Calculated Young's modulus, elastic constant C13 and elastic constant C33 of crystals of space group R-3m

To get a feel for how such data can be read, we start from a table of 7 crystals of space group R-3m. Their Young's modulus, elastic constant C13 and elastic constant C33 were calculated with SevenNet-0 in SevenNet. The values of mean atomic mass are not outcomes of the calculations but follow from the formula of each crystal.

```
crystal	Young's modulus (GPa)	C13 (GPa)	mean atomic mass (u)	C33 (GPa)
LiTlF4	38.39	37.75	47.89	73.26
Zr3HfO8	252.90	185.30	48.35	314.95
Sr2Ir3O8	80.44	75.39	67.68	119.22
Co3RuSi8	37.98	156.23	41.88	221.72
AlPd	99.07	134.90	66.70	289.33
Co3NiPd4	155.43	107.00	82.65	337.25
LuAgF4	54.88	44.87	59.81	90.08
```

If we sort the table by elastic constant C13, Zr3HfO8 comes out on top with 185.30 GPa, and LiTlF4 sits at the bottom with 37.75 GPa. As a rule of thumb for this table, a higher elastic constant C13 mostly comes with a higher elastic constant C33, even if not every pair of crystals follows it. We should not expect the rule to hold for every pair. For Co3RuSi8 and Co3NiPd4, the elastic constant C13 values are 156.23 GPa and 107.00 GPa, so Co3RuSi8 has the higher one, but the elastic constant C33 values are 221.72 GPa and 337.25 GPa, and the elastic constant C33 of Co3RuSi8 is lower.